Surface energy and mean nearest-neighbour distance for a set of films that contain molybdenum

This table gives calculated values of surface energy and mean nearest-neighbour distance for 7 films that contain molybdenum. The calculations were done with PET-OMat-S in UPET 0.3.1.

```
crystal        crystal structure    film  surface energy (J/m²)  mean nearest-neighbour distance (Å)
ZrMoSi(110)                 Fmmm   4.4 Å                  1.851                                2.549
WMo2(110)                 I4/mmm   4.4 Å                  2.787                                2.563
W2MoSi6(110)              I4/mmm   9.1 Å                  2.030                                2.542
TiMoN2(10-10)              P-3m1   4.9 Å                  1.510                                2.059
FeMoAs2(100)              Pmn2_1  10.0 Å                  1.341                                2.423
W2Mo(100)                   C2/m   9.5 Å                  3.510                                2.661
WMo(100)                    Cmmm   9.4 Å                  3.525                                2.648
```

The highest surface energy in this table is that of WMo(100), 3.525 J/m², while the lowest is that of FeMoAs2(100), 1.341 J/m². The surface energy and the mean nearest-neighbour distance tend to rise together in this table, although not without exception. Compared with ZrMoSi(110), W2MoSi6(110) has the higher surface energy (2.030 J/m² against 1.851 J/m²), yet its mean nearest-neighbour distance of 2.542 Å is smaller than the 2.549 Å of ZrMoSi(110). Averaged over the 4 crystals that contain tungsten, the surface energy is 2.963 J/m², compared with 1.567 J/m² for the remaining crystals.